Below are 12 crystals of four elements. Their density and mean nearest-neighbour distance were computed at the PET-OMat-S level with UPET 0.3.1. The calculations do not produce the mean atomic mass. That value is fixed by the composition of each crystal.

```json
[
  {"crystal": "HfNb7C2N6 (Pmm2)", "density (g/cm³)": 8.648, "mean nearest-neighbour distance (Å)": 2.22, "mean atomic mass (u)": 58.6},
  {"crystal": "In2CdGeO6 (P-6m2)", "density (g/cm³)": 6.193, "mean nearest-neighbour distance (Å)": 2.01, "mean atomic mass (u)": 51.1},
  {"crystal": "Al2Co2NiCu (P-4m2)", "density (g/cm³)": 5.673, "mean nearest-neighbour distance (Å)": 2.37, "mean atomic mass (u)": 49.0},
  {"crystal": "Li4ScNbN4 (P2/m)", "density (g/cm³)": 3.780, "mean nearest-neighbour distance (Å)": 2.05, "mean atomic mass (u)": 22.2},
  {"crystal": "TiPtIr2Si4 (Pm)", "density (g/cm³)": 10.040, "mean nearest-neighbour distance (Å)": 2.43, "mean atomic mass (u)": 92.5},
  {"crystal": "Zr2HfSnO8 (I-42m)", "density (g/cm³)": 7.257, "mean nearest-neighbour distance (Å)": 2.05, "mean atomic mass (u)": 50.6},
  {"crystal": "AlB3P2N2 (R3m)", "density (g/cm³)": 3.079, "mean nearest-neighbour distance (Å)": 1.80, "mean atomic mass (u)": 18.7},
  {"crystal": "LiZr2InNi (Cmmm)", "density (g/cm³)": 6.472, "mean nearest-neighbour distance (Å)": 2.64, "mean atomic mass (u)": 72.6},
  {"crystal": "Cd4TeSeS2 (Pm)", "density (g/cm³)": 5.066, "mean nearest-neighbour distance (Å)": 2.62, "mean atomic mass (u)": 90.0},
  {"crystal": "AlGaIn2S6 (R3)", "density (g/cm³)": 4.208, "mean nearest-neighbour distance (Å)": 2.47, "mean atomic mass (u)": 51.9},
  {"crystal": "Ba4MgZnAs4 (I222)", "density (g/cm³)": 4.859, "mean nearest-neighbour distance (Å)": 2.93, "mean atomic mass (u)": 93.9},
  {"crystal": "CoNi2RuSi8 (Cm)", "density (g/cm³)": 5.087, "mean nearest-neighbour distance (Å)": 2.34, "mean atomic mass (u)": 41.8}
]
```

Compare any two crystals in the table. In most cases, the one with the higher mean atomic mass also has the larger mean nearest-neighbour distance. An exception to the trend: In2CdGeO6 has a higher mean atomic mass than CoNi2RuSi8 (51.1 u against 41.8 u), but a smaller mean nearest-neighbour distance (2.01 Å against 2.34 Å). Two crystals can match in the mean atomic mass and still differ in the mean nearest-neighbour distance. For In2CdGeO6 and AlGaIn2S6 the mean atomic masses are 51.1 u and 51.9 u. The mean nearest-neighbour distances are 2.01 Å and 2.47 Å. Of all the crystals, Ba4MgZnAs4 has the largest mean nearest-neighbour distance, with 2.93 Å. At the other end stands AlB3P2N2, with 1.80 Å.

These results do not show which crystals can actually be made. Some of the crystals are known only from calculations.